Below are the calculated distance to the site's neighbours and change in volume per atom of 19 point defects in crystals that contain oxygen. All values were obtained with PBEsol in Quantum ESPRESSO.

| crystal | crystal structure | defect | mean distance to neighbours (Å) | change in volume (%) |
|---|---|---|---|---|
| BaCu2O2 | I4_1/amd | 25% H | 1.6421 | -0.23 |
| Cd4SiGeO8 | P3m1 | 12.5% F | 1.6531 | 4.73 |
| V2AuSbO7 | C2 | 16.7% Ti | 1.8324 | -1.82 |
| Al2CuO4 | spinel | Co-doped, cell of 28 atoms | 1.9063 | 0.09 |
| NaCaBO3 | C2/c | 5.56% Cl | 1.9499 | 9.96 |
| PbTiO3 | P4mm | N-doped, cell of 30 atoms | 2.0025 | -0.28 |
| SrTi2PbO6 | Pmm2 | 16.7% N | 2.0578 | 13.48 |
| MnGeO3 | R-3 | B-doped, cell of 40 atoms | 2.1226 | -2.13 |
| ZrHfO4 | I4_1/a | 12.5% N | 2.1379 | 2.57 |
| NaCrO2 | R-3m | F-doped, cell of 28 atoms | 2.2371 | 1.87 |
| MgZnO2 | R-3m | F-doped, cell of 28 atoms | 2.2567 | 3.02 |
| Zr3HfO8 | Amm2 | Y-doped, cell of 24 atoms | 2.2791 | 2.05 |
| BaPbO3 | I4/mcm | 8.33% F | 2.3131 | 2.68 |
| Li3NbO4 | I-43m | S-doped, cell of 32 atoms | 2.3920 | 5.61 |
| Na3SbO3 | I-43m | P-doped, cell of 28 atoms | 2.4346 | 4.53 |
| HfTiO4 | P-42_1m | Cl-doped, cell of 24 atoms | 2.4582 | 4.87 |
| ZrTiO4 | Pmc2_1 | 12.5% P | 2.6258 | -6.65 |
| Ba2ZrHfO6 | Fm-3m | Sr-doped, cell of 40 atoms | 2.9141 | -0.50 |
| Ca3PbO | Pm-3m | Mn-doped, cell of 40 atoms | 3.3970 | 0.44 |

At 3.3970 Å, the distance to the site's neighbours of Mn-doped Ca3PbO is the largest in the set. That of BaCu2O2 with 25% H, 1.6421 Å, is the smallest. No consistent relation between the change in volume per atom and the distance to the site's neighbours is apparent here.